### Calculated formation energy, density and mean nearest-neighbour distance of crystals that contain silicon

Here we look at 12 crystals that contain silicon. For each one, the formation energy, density and mean nearest-neighbour distance were calculated with r2SCAN, using the unnamed code.

\begin{tabular}{lrrrr}
\hline
crystal & structure & formation energy (eV/atom) & density (g/cm³) & mean nearest-neighbour distance (Å) \\
\hline
Si5Ge6Sn & P3m1 & 0.07 & 4.3 & 2.4238 \\
HfSiC2 & P-4m2 & -0.12 & 7.3 & 1.9967 \\
Si4GeC5 & P3m1 & -0.21 & 3.8 & 1.8934 \\
ZnSiP2 & I-42d & -0.40 & 3.4 & 2.2827 \\
Ti3NbSi2Ge2 & Pmmm & -0.44 & 5.8 & 2.6064 \\
ThAu2Si2 & I4/mmm & -0.58 & 11.8 & 2.6114 \\
PtSi & Pnma & -0.69 & 12.3 & 2.4172 \\
ThOsSi3 & I4mm & -0.69 & 9.4 & 2.5105 \\
SiPbO4 & F-43m & -1.62 & 3.4 & 1.6740 \\
SnSiO4 & F-43m & -2.14 & 2.6 & 1.6572 \\
SiO2 & I-42d & -3.02 & 2.2 & 1.6127 \\
TiSiO4 & F-43m & -3.09 & 1.9 & 1.6481 \\
\hline
\end{tabular}

The density and the mean nearest-neighbour distance tend to rise together in this table, although not without exception. Compared with Ti3NbSi2Ge2, PtSi has the higher density (12.3 g/cm³ against 5.8 g/cm³), yet its mean nearest-neighbour distance of 2.4172 Å is smaller than the 2.6064 Å of Ti3NbSi2Ge2. The mean density is 2.5 g/cm³ for the 4 crystals that contain oxygen, and 7.3 g/cm³ for those that do not. The density ranges from 1.9 g/cm³ for TiSiO4 up to 12.3 g/cm³ for PtSi.